This table holds the formation energy, Debye temperature and estimated Vickers hardness of 20 crystals of space group P-43m. The numbers come from MACE-MPA-0 calculations run in MACE.

```
crystal,formation energy (eV/atom),elastic Debye temperature (K),estimated Vickers hardness (GPa)
Ge5Sn3,0.04,220,3
In4As3P,-0.24,228,3
GaIn3As4,-0.26,228,3
In4SbP3,-0.17,238,4
Ga4Sb3P,-0.20,257,4
Al4Sb3P,-0.24,302,4
GaB3Sb4,0.33,307,6
In4PN3,0.06,315,6
Al4SbAs3,-0.38,323,5
Ga4As3P,-0.37,329,6
GaAl3As4,-0.46,343,5
Al4As3P,-0.52,399,6
SiSn3C4,0.50,445,10
InB3P4,0.05,457,6
Si7Ge,0.01,506,7
Si7C,0.17,508,6
AlB3P4,-0.23,612,8
B4AsP3,-0.31,760,15
SnC7,1.31,792,18
B4PN3,-0.52,963,16
```

Ge5Sn3 has the lowest Debye temperature of all entries. B4PN3 has the highest Debye temperature. Crystals with a higher Debye temperature tend to have a higher estimated Vickers hardness as well.

Not all crystals follow it. GaAl3As4 has a higher Debye temperature than GaB3Sb4, 343 K versus 307 K. Its estimated Vickers hardness, however, is lower: 5 GPa versus 6 GPa. In the series Al4As3P 399 K, Ga4As3P 329 K, In4As3P 228 K, one element is replaced by the next one down its group. Each time, the Debye temperature decreases. The mean Debye temperature is 620 K for the 5 crystals that contain boron. It is 362 K for the remaining crystals.